**Table of density and elastic constant C13 for crystals of space group I4_1/amd**

This table contains 10 crystals of space group I4_1/amd together with their density and elastic constant C13, each calculated with PBEsol as implemented in the unnamed plane-wave code.

| crystal | density (g/cm³) | C13 (GPa) |
|---|---|---|
| La2BiTe | 7.5 | 11.8 |
| TiSiS4 | 3.0 | 57.5 |
| Co3Ni2Pt | 12.0 | 196.5 |
| PaYO4 | 8.4 | 114.0 |
| TaBO4 | 8.0 | 188.1 |
| TaB2 | 12.4 | 179.3 |
| ZrGeO4 | 5.4 | 142.4 |
| ThSiO4 | 6.7 | 123.6 |
| MnB | 6.8 | 169.8 |
| WB | 15.8 | 242.1 |

For most pairs of crystals in the table, the one with the higher elastic constant C13 also has the higher density. Although the elastic constant C13 of ZrGeO4 (142.4 GPa) is higher than that of La2BiTe (11.8 GPa), the density of ZrGeO4 (5.4 g/cm³) is lower than that of La2BiTe (7.5 g/cm³). Averaged over the 4 crystals that contain boron, the density is 10.8 g/cm³, while the other crystals give a mean of 7.2 g/cm³.